## Crystals that contain magnesium: calculated band gaps

Using GPAW with local orbitals at the LDA level, the band gaps were computed for 16 crystals that contain magnesium, and the table below reports them. The geometries entering the workflow had already been relaxed using r2SCAN, not the method of the property calculations. Unlike the other columns, the mean atomic mass comes from the formula of each crystal rather than from the calculations. As is common for LDA, the calculated band gaps are typically smaller than measured band gaps. It should be kept in mind that these results do not show whether the crystals can all be made, as some are purely theoretical.

| crystal | structure | band gap (eV) | mean atomic mass (u) |
|---|---|---|---|
| Mg2SiGeO6 | Cc | 3.3 | 25 |
| MgGeO2 | Pnma | 1.1 | 32 |
| MgZnS2 | Cm | 2.5 | 38 |
| Mg2SeS | Pmmn | 1.8 | 40 |
| Mg2SeS | R-3m | 1.8 | 40 |
| LiMgGa2 | P2/m | 0.0 | 43 |
| Mg3Zn2Cd3S8 | C2/m | 0.6 | 50 |
| MgBeGe2As4 | I-4 | 0.5 | 60 |
| MgZnSe2 | Cm | 1.7 | 62 |
| MgTe | zinc blende | 2.1 | 76 |
| MgAl2AgAu2 | P-3m1 | 0.0 | 97 |
| Mg2BeCd2HgTe6 | Pm | 0.9 | 104 |
| MgCdHgTe3 | Imm2 | 0.4 | 120 |
| MgHgTe2 | P-4m2 | 0.4 | 120 |
| MgZnCd2Hg2Te6 | C2 | 0.2 | 123 |
| MgHg3Te4 | P-43m | 0.0 | 142 |

As a broad tendency, the crystals with a higher mean atomic mass are the ones with a smaller band gap, though not in every case. The tendency does not hold for Mg2BeCd2HgTe6 and LiMgGa2. Here the crystal with the higher mean atomic mass is Mg2BeCd2HgTe6 (104 u against 43 u), but the band gap of Mg2BeCd2HgTe6 (0.9 eV) is larger than that of LiMgGa2 (0.0 eV). If the crystals that contain mercury are taken separately, their 5 values of band gap average 0.4 eV, whereas the others average 1.4 eV.